**Density and Debye temperature of crystals with the cubic Laves structure**

We calculated the density and Debye temperature of 12 crystals with the cubic Laves structure with PBE. The calculations were run in VASP. The results are in the table.

```json
[
  {"crystal": "ScAl2", "density (g/cm³)": 3.009, "elastic Debye temperature (K)": 598},
  {"crystal": "NbZn2", "density (g/cm³)": 8.169, "elastic Debye temperature (K)": 432},
  {"crystal": "LuAl2", "density (g/cm³)": 6.512, "elastic Debye temperature (K)": 377},
  {"crystal": "HfZn2", "density (g/cm³)": 10.359, "elastic Debye temperature (K)": 305},
  {"crystal": "MgW2", "density (g/cm³)": 11.861, "elastic Debye temperature (K)": 294},
  {"crystal": "ZrZn2", "density (g/cm³)": 7.275, "elastic Debye temperature (K)": 349},
  {"crystal": "LiPt2", "density (g/cm³)": 12.848, "elastic Debye temperature (K)": 302},
  {"crystal": "CaIr2", "density (g/cm³)": 12.938, "elastic Debye temperature (K)": 280},
  {"crystal": "CaPd2", "density (g/cm³)": 7.245, "elastic Debye temperature (K)": 283},
  {"crystal": "CsHg2", "density (g/cm³)": 7.602, "elastic Debye temperature (K)": 64},
  {"crystal": "YAl2", "density (g/cm³)": 3.888, "elastic Debye temperature (K)": 472},
  {"crystal": "CaAl2", "density (g/cm³)": 2.428, "elastic Debye temperature (K)": 494}
]
```

In most cases, a higher Debye temperature goes with a lower density. There may be exceptions. LiPt2 does not fit the trend when compared with CsHg2. It has the higher Debye temperature of the two (302 K and 64 K). However, its density is higher (12.848 g/cm³ and 7.602 g/cm³). The volumes here come from PBE, which usually gives slightly larger volumes than measured. The densities are then slightly too low.